## Calculated minimum direct gap, electron affinity and ionisation energy for films that contain oxygen

Below you'll find the minimum direct gap, electron affinity and ionisation energy of 10 films that contain oxygen. Everything was calculated in VASP at the LDA level. All structures had already been relaxed with r2SCAN before these calculations.

```
crystal         crystal structure    film  minimum direct gap (eV)  electron affinity (eV)  ionisation energy (eV)
MgSb2O6(100)             P4_2/mnm   7.1 Å                      1.8                   6.657                   8.487
BSbO4(110)               I4_1/amd   4.4 Å                      1.5                   6.803                   8.313
HfSnO4(110)                I4_1md   4.8 Å                      2.3                   5.767                   8.071
CsReO4(001)              I4_1/amd  14.7 Å                      4.1                   3.522                   7.639
NaSbO3(11-20)                 R-3  10.7 Å                      2.1                   5.227                   7.289
NbBiO4(110)                Cmc2_1   3.8 Å                      3.0                   4.316                   7.184
ThSiO4(110)              I4_1/amd   5.0 Å                      3.7                   3.381                   7.112
V2O5(010)                    Pmmn  17.5 Å                      1.4                   6.046                   6.916
YOF(100)                   P4/nmm   7.6 Å                      4.4                   1.668                   5.634
CaRu2O6(11-20)              P-31m  10.4 Å                      0.3                   5.340                   5.574
```

- Minimum direct gap and electron affinity mostly pull in opposite directions in this table.
- It doesn't hold for MgSb2O6(100) compared with CaRu2O6(11-20). Its minimum direct gap is larger (1.8 eV against 0.3 eV), yet its electron affinity, at 6.657 eV, is larger than that of CaRu2O6(11-20), at 5.340 eV.
- The largest minimum direct gap in the table belongs to YOF(100), at 4.4 eV, and the smallest to CaRu2O6(11-20), at 0.3 eV.